# Computed electron affinity and band gap for films with (110) faces

This table contains electron affinity and band gap of 6 films with (110) faces, computed at the PBE+D3(BJ) level with VASP 6.6.1. Structural relaxation had been carried out separately, with r2SCAN, prior to these calculations.

| crystal | crystal structure | film | electron affinity (eV) | band gap (eV) |
|---|---|---|---|---|
| AlP(110) | zinc blende | 13.5 Å | 4.57 | 1.1 |
| CuPN2(110) | I-42d | 6.2 Å | 4.05 | 1.5 |
| Sr2SeS(110) | P4/mmm | 9.3 Å | 2.05 | 2.5 |
| NaLiSiH6(110) | F-43m | 5.0 Å | 2.69 | 2.3 |
| Li2SiO3(110) | Cmc2_1 | 9.2 Å | 2.41 | 4.4 |
| H4BrN(110) | P-43m | 8.4 Å | 1.83 | 3.7 |

Crystals with a larger electron affinity mostly have a smaller band gap. One exception is given by Li2SiO3(110) and Sr2SeS(110), with values of electron affinity of 2.41 eV and 2.05 eV and values of band gap of 4.4 eV and 2.5 eV. Here the crystal with the larger electron affinity, Li2SiO3(110), has the larger band gap. The band gap ranges from 1.1 eV for AlP(110) to 4.4 eV for Li2SiO3(110).